For 8 crystals of four elements, the volume per atom, density, bulk modulus and Young's modulus were calculated with MACE-MPA-0 using MACE. The results are tabulated below.

| crystal | structure | volume per atom (Å³) | density (g/cm³) | bulk modulus (GPa) | Young's modulus (GPa) |
|---|---|---|---|---|---|
| Ca4SbPO | Amm2 | 24.3 | 3.2 | 50 | 80 |
| ZnBe3Te2S2 | R3m | 20.3 | 4.2 | 65 | 87 |
| MgZnCd2Se4 | P222_1 | 27.7 | 4.7 | 44 | 44 |
| Na2Mn2BiAs | P4mm | 23.3 | 5.2 | 25 | 40 |
| ZrHfCo4Si4 | C2/m | 13.5 | 7.6 | 189 | 257 |
| CoAuAs2S2 | P2_1 | 17.0 | 7.7 | 111 | 163 |
| ScHf3Al2Ga2 | C2/m | 18.5 | 8.7 | 101 | 153 |
| SrCaAu4O8 | I-4 | 14.1 | 8.8 | 88 | 103 |

Ranking the crystals by Young's modulus and by bulk modulus gave the same list, with no exceptions. At the top of the range for Young's modulus stood ZrHfCo4Si4 with 257 GPa, and at the bottom stood Na2Mn2BiAs with 40 GPa.